For 9 crystals that contain aluminium, volume per atom and density were calculated with PET-OMAD-S+D3(BJ) in UPET. The table sums up what came out. Keep in mind that the mean atomic mass is taken from the formula rather than calculated.

```
crystal	volume per atom (Å³)	mean atomic mass (u)	density (g/cm³)
Al2BP3 (Imm2)	16.722	26	2.6
AlCl3 (C2/m)	21.108	33	2.6
Al4AsP3 (Pm)	20.494	34	2.8
Al3GaB2N6 (Cm)	8.823	21	4.0
GaAlAs2 (P-4m2)	22.136	62	4.6
ScAl3Ga4N8 (Pm)	11.169	32	4.8
Al2InN3 (Cm)	11.753	35	5.0
GaAlSb2 (R3m)	27.863	85	5.1
AlB2Sb3 (C222_1)	20.601	69	5.6
```

Sorting by mean atomic mass mostly sorts by density as well: crystals with a higher mean atomic mass generally show a higher density. AlCl3 goes against this: its mean atomic mass is higher than that of Al3GaB2N6 (33 u against 21 u), yet its density is lower (2.6 g/cm³ against 4.0 g/cm³). The lower density of AlCl3 comes entirely from the space its atoms take up. Its volume per atom is 21.108 Å³, against 8.823 Å³ for Al3GaB2N6, which more than cancels the heavier atoms.